Calculated distance to the site's neighbours and density of states near the Fermi level for point defects in crystals that contain tantalum

The following table gives calculated values of distance to the site's neighbours and density of states near the Fermi level for 13 point defects in crystals that contain tantalum. All calculations used r2SCAN+D3(BJ) and were run in VASP 6.6.1.

| crystal | crystal structure | defect | mean distance to neighbours (Å) | DOS within 0.4 eV of the Fermi level (states/eV per atom) |
|---|---|---|---|---|
| TaWSeS3 | P3m1 | Sb-doped, cell of 24 atoms | 2.7527 | 0.53 |
| TaMoS4 | Pmmn | As-doped, cell of 24 atoms | 2.5792 | 0.44 |
| HfTaTe2S2 | P3m1 | 25% Br | 2.7412 | 0.44 |
| TaS2 | CdI2 type | 11.1% Sc | 2.5260 | 0.41 |
| TaSe2 | R3m | 25% P | 2.4465 | 0.39 |
| TaWTe2Se2 | P3m1 | As-doped, cell of 24 atoms | 2.5774 | 0.39 |
| TaMoSe3S | P3m1 | 16.7% P | 2.4422 | 0.35 |
| TaW3S8 | Pmm2 | Bi-doped, cell of 24 atoms | 2.6294 | 0.34 |
| TaMo3Se8 | P-6m2 | 12.5% Bi | 2.9736 | 0.33 |
| TaMoSeS3 | P3m1 | P-doped, cell of 24 atoms | 2.4412 | 0.33 |
| TaSnSe2S2 | Pm | P-doped, cell of 24 atoms | 2.5397 | 0.29 |
| TaSnSeS3 | Pm | Ga-doped, cell of 24 atoms | 2.5566 | 0.29 |
| TaWS4 | P-6m2 | La-doped, cell of 24 atoms | 2.6803 | 0.23 |

Reading down the distance to the site's neighbours column, the largest value is that of TaMo3Se8 with 12.5% Bi, 2.9736 Å, and the smallest value is that of P-doped TaMoSeS3, 2.4412 Å. The distance to the site's neighbours and the density of states near the Fermi level show no clear relation in this table.